# Table of band gaps for crystals that contain germanium

Using VASP and PBE0, we calculated the band gaps for 10 crystals that contain germanium, and the table shows the results. For the geometry, an earlier relaxation with PBE was used. Mean atomic masses need no calculations of this kind, since the formula fixes them.

| crystal | mean atomic mass (u) | band gap (eV) |
|---|---|---|
| SiGeO4 (C2) | 27.5 | 6.7 |
| Si2GeO6 (C2) | 25.0 | 7.3 |
| SiGe (Ama2) | 50.4 | 1.7 |
| Si2GeSnO8 (C2) | 31.3 | 5.5 |
| SiGeO4 (P2_1) | 27.5 | 6.7 |
| Si3Ge (Fmm2) | 39.2 | 1.3 |
| SiGe (Amm2) | 50.4 | 1.7 |
| Mg4SiGe (P4/mmm) | 33.0 | 1.1 |
| GeO2 (P3_221) | 34.9 | 5.8 |
| Si3GeO8 (C2/m) | 23.7 | 6.3 |

Of all the crystals here, Si2GeO6 has the largest band gap (7.3 eV) and Mg4SiGe the smallest (1.1 eV). Here mean atomic mass and band gap pull in opposite directions. Where the mean atomic mass is higher, the band gap is usually smaller. Not every crystal fits. SiGe (Ama2) has a mean atomic mass of 50.4 u and Mg4SiGe one of 33.0 u, so the mean atomic mass of SiGe (Ama2) is higher. Yet the band gap of SiGe (Ama2) is larger: 1.7 eV against 1.1 eV.